## Mean nearest-neighbour distances across crystals of space group P4mm

The table lists mean nearest-neighbour distances for 18 crystals of space group P4mm, calculated with r2SCAN in VASP 6.6.1. Unlike the other columns, mean atomic mass is fixed by the formula.

| crystal | mean nearest-neighbour distance (Å) | mean atomic mass (u) |
|---|---|---|
| LiNbO3 | 1.9221 | 29.57 |
| MgCdCu2O4 | 1.9906 | 40.98 |
| Na2TaNbO6 | 2.0504 | 41.58 |
| CaTi2PbO6 | 2.0002 | 43.90 |
| RbNbO3 | 2.0836 | 45.27 |
| Ti2GePbO6 | 1.9432 | 47.16 |
| Rb2Li2SeS | 2.8503 | 49.31 |
| Cu3Se2 | 2.4403 | 69.72 |
| KIn2AsC | 2.5244 | 71.13 |
| Al3NiRhIr | 2.5379 | 72.46 |
| Mn2AlGaIn2 | 2.6834 | 72.70 |
| Ca4SnBi | 3.2118 | 81.33 |
| Sr2Pd4SbAs2P | 2.6784 | 90.35 |
| LaLuCu2Te2O2 | 2.4621 | 91.02 |
| In5Cu2Sn | 2.9077 | 102.49 |
| In4Ag3Sn | 3.0581 | 112.70 |
| NiPtRu2 | 2.6046 | 113.98 |
| NiAgIr2 | 2.6172 | 137.75 |

A higher mean atomic mass generally goes with a larger mean nearest-neighbour distance, though not in every case. LaLuCu2Te2O2 and Rb2Li2SeS go against this tendency. LaLuCu2Te2O2 has the higher mean atomic mass (91.02 u against 49.31 u), yet its mean nearest-neighbour distance is smaller: 2.4621 Å against 2.8503 Å. Of all entries, Ca4SnBi shows the largest mean nearest-neighbour distance (3.2118 Å) and LiNbO3 the smallest (1.9221 Å).

Not all of these crystals are known to be makeable. Some are purely hypothetical, and these calculations cannot tell which can be made.